This table reports calculated work function and net spin moment per atom for 10 films that contain manganese. The calculations used RPBE in SIESTA 5.4.2. The crystal structures had been relaxed beforehand with PBE.

```
crystal          crystal structure                     film  work function (eV)  net moment per atom (μB)
MnZnPd2(110)                  Pmmm                    6.7 Å                4.30                       1.1
MnPt3(111)              Cu3Au type                    9.1 Å                4.88                       1.1
Ti2MnCo(110)                P4/mmm                    8.4 Å                3.72                       0.3
Mn3CdTe4(10-10)              P-3m1                    7.3 Å                4.55                       1.6
MnSi(001)                    P2_13                    6.8 Å                4.01                       0.9
CaMnSi(100)                 P4/nmm                    9.8 Å                2.71                       0.8
YMnAs2(100)                 P4/nmm                    7.7 Å                3.45                       0.6
MnBe3B2(111)                     –  11 Å, Mn at the surface                3.11                       0.5
MnNi2Sn(110)               Heusler                    8.6 Å                4.06                       1.1
LaMnSi2(001)                  Cmcm                    4.0 Å                3.07                       0.9
```

Mn3CdTe4(10-10) has the largest net spin moment per atom in the table (1.6 μB), and Ti2MnCo(110) the smallest net spin moment per atom (0.3 μB). Crystals with a larger net spin moment per atom tend to have a larger work function. The tendency does not hold for CaMnSi(100) relative to Ti2MnCo(110): with 0.8 μB against 0.3 μB, CaMnSi(100) has the larger net spin moment per atom, but its work function of 2.71 eV is smaller than that of Ti2MnCo(110), 3.72 eV.